For 11 crystals of three elements the calculated maximum zone-centre phonon frequency without LO shift, minimum optical phonon frequency, longitudinal speed of sound and elastic constant C44 are given below. The calculations used SevenNet-l3i5+D3(BJ) and were run in SevenNet.

```
crystal	max. phonon at Γ, no LO shift (cm⁻¹)	min. optical phonon at Γ (cm⁻¹)	longitudinal speed of sound (km/s)	C44 (GPa)
Al4BiAs3 (P3m1)	345.3	33.91	4.468	19
Rb3W2Cl9 (P6_3/mmc)	316.4	-28.00	2.369	6
Cs3MgCl5 (I4/mcm)	371.2	28.12	2.701	10
Al5GaN6 (R3)	733.1	198.21	9.621	104
Y3SbO6 (R3)	578.0	95.84	5.282	45
AlNO4 (P3_221)	1092.2	81.74	6.633	46
Mg2GeO4 (P-3m1)	769.0	114.75	7.135	63
Al5GaN6 (P31m)	734.5	200.94	9.626	104
GaIn4Sb5 (I-4)	195.2	37.88	3.242	16
ScTaO4 (I-4m2)	665.0	113.29	6.357	27
ZnGeN2 (R3m)	769.7	119.06	6.699	66
```

Al5GaN6 (P31m) has the highest longitudinal speed of sound here, at 9.626 km/s, and Rb3W2Cl9 the lowest, at 2.369 km/s. There is a tendency for elastic constant C44 and longitudinal speed of sound to go up together, with some exceptions. Compare Y3SbO6 and ScTaO4: elastic constant C44 45 GPa and 27 GPa, longitudinal speed of sound 5.282 km/s and 6.357 km/s. Here the crystal with the higher elastic constant C44 has the lower longitudinal speed of sound, against the trend. The mean longitudinal speed of sound is 8.145 km/s for the 4 crystals that contain nitrogen and 4.508 km/s for the rest. Any negative value among the phonon frequencies below marks an imaginary frequency. Such a frequency tells us that the structure would not stay in this form.